Point defects in crystals that contain selenium: change in volume per atom and maximum gap near the Fermi level

The table lists the change in volume per atom and maximum gap near the Fermi level of 15 point defects in crystals that contain selenium, all calculated with rVV10 in the unnamed plane-wave code.

```
crystal,crystal structure,defect,change in volume (%),max. gap near the Fermi level (eV)
Se,P3_121,5.56% Al,-4.900,0.229
MoSe2,P6_3/mmc,"C-doped, cell of 24 atoms",-0.999,0.280
Ge2SeS,P2_1/m,"Al-doped, cell of 32 atoms",-0.634,0.289
Sb2Te2Se,R-3m,"Hf-doped, cell of 35 atoms",0.310,0.296
Bi2Sb2Te3Se3,R3m,11.1% I,1.751,0.319
GeSe,Pnma,12.5% Pt,-2.461,0.320
Bi2Se3,R-3m,"Sr-doped, cell of 35 atoms",0.252,0.434
WMoTe2Se2,P3m1,"S-doped, cell of 36 atoms",-0.489,0.470
GeSnSe2,Pmn2_1,"Cl-doped, cell of 32 atoms",-0.599,0.486
WMoTeSe3,Cm,"As-doped, cell of 24 atoms",-0.594,0.525
Ge2SnPbSe4,Pm,"6.25% Cl, +2.25% biaxial strain in the (001) plane",-0.761,0.633
InSe,R3m,7.14% Pd,-3.618,0.640
WSe2,P6_3/mmc,"P-doped, cell of 24 atoms",-0.993,0.640
W4Te3Se5,Pm,"Ta-doped, cell of 24 atoms",0.560,0.731
SiSe2,Ibam,"Cu-doped, cell of 36 atoms",-1.451,0.949
```

Among these crystals, Cu-doped SiSe2 has the largest maximum gap near the Fermi level, at 0.949 eV, while Se with 5.56% Al has the smallest, at 0.229 eV. Between the change in volume per atom and the maximum gap near the Fermi level, no clear relation can be seen in these results. Consider C-doped MoSe2 and P-doped WSe2: the changes in volume per atom are nearly equal, -0.999 % and -0.993 %, but the maximum gaps near the Fermi level are 0.280 eV and 0.640 eV.